Results for point defects in crystals that contain nickel: maximum shift of a host atom, density of states near the Fermi level and outward shift of the neighbours

This memo covers 14 point defects in crystals that contain nickel. For each, maximum shift of a host atom, density of states near the Fermi level and outward shift of the neighbours were calculated with PBEsol, using the unnamed plane-wave code.

| crystal | crystal structure | defect | max. shift of a host atom (Å) | DOS within 0.4 eV of the Fermi level (states/eV per atom) | mean outward shift of neighbours (Å) |
|---|---|---|---|---|---|
| Ni3S4 | Fd-3m | Ni-on-S antisite, cell of 28 atoms | 0.32 | 0.6 | 0.118 |
| Al5Co2Ni3 | Cmmm | Al-on-Ni antisite (site 1 of 2), cell of 40 atoms | 0.14 | 0.5 | 0.115 |
| NiPdSiGe | P2_1/m | Ge-on-Pd antisite, cell of 32 atoms | 0.32 | 0.4 | 0.039 |
| NiCuPd4Sn2 | Pmmm | Sn-on-Pd antisite (site 1 of 3), cell of 32 atoms | 0.18 | 0.5 | 0.039 |
| Co5NiS8 | F-43m | Co vacancy (6-fold site), cell of 27 atoms | 0.08 | 0.6 | 0.037 |
| Ti4Ni3IrSi4 | Pm | Ir-on-Ni antisite (site 3 of 3), cell of 24 atoms | 0.09 | 0.6 | 0.025 |
| NiPtMo | Imm2 | Mo-on-Ni antisite, cell of 27 atoms | 0.05 | 0.7 | 0.016 |
| FeCo8Ni3 | P-31m | Ni-on-Co antisite (next to 8 Co, 1 Fe and 3 Ni), cell of 36 atoms | 0.01 | 1.1 | 0.002 |
| Al2NiRu | Heusler | Ru-on-Ni antisite, cell of 32 atoms | 0.04 | 0.3 | -0.011 |
| NiAg2Sn | P4/nmm | Ag-on-Sn antisite, cell of 32 atoms | 0.05 | 0.5 | -0.011 |
| Th2Ni17 | P6_3/mmc | Th vacancy (20-fold site), cell of 37 atoms | 0.05 | 1.5 | -0.021 |
| Al3NiRu | I4mm | Ru vacancy, cell of 24 atoms | 0.17 | 0.4 | -0.034 |
| CoNiSiGe | Pmn2_1 | Si-on-Ge antisite, cell of 32 atoms | 0.10 | 0.4 | -0.050 |
| NiSbSe | P2_13 | Ni-on-Se antisite, cell of 24 atoms | 0.43 | 0.5 | -0.066 |

The outward shift of the neighbours does not follow the maximum shift of a host atom in any clear way in this set. The outward shift of the neighbours of the Ni-on-S antisite in Ni3S4 is the largest in the set (0.118 Å). The outward shift of the neighbours of the Ni-on-Se antisite in NiSbSe is the smallest (-0.066 Å).